## Band gaps of crystals of space group I-42d that contain tellurium

Using FLEUR with PBEsol, we computed the band gaps of 6 crystals of space group I-42d that contain tellurium. The table summarizes the results. All crystal structures used here come from an earlier relaxation with HSE06. Unlike the other columns, the mean atomic mass follows directly from the formula.

```
crystal	band gap (eV)	mean atomic mass (u)
NaGaTe2	1.4	87.0
AlAgTe2	1.1	97.5
AlCuTe2	1.1	86.4
Lu2GeTe	0.4	137.5
GaAgTe2	0.2	108.2
AlAuTe2	0.2	119.8
```

As the mean atomic mass rises, the band gap mostly drops, though not in every case. Compare Lu2GeTe and GaAgTe2: Lu2GeTe has the higher mean atomic mass, 137.5 u against 108.2 u, yet its band gap of 0.4 eV is larger than the 0.2 eV found for GaAgTe2.

The band gaps here come from PBEsol, which usually gives values smaller than measured ones.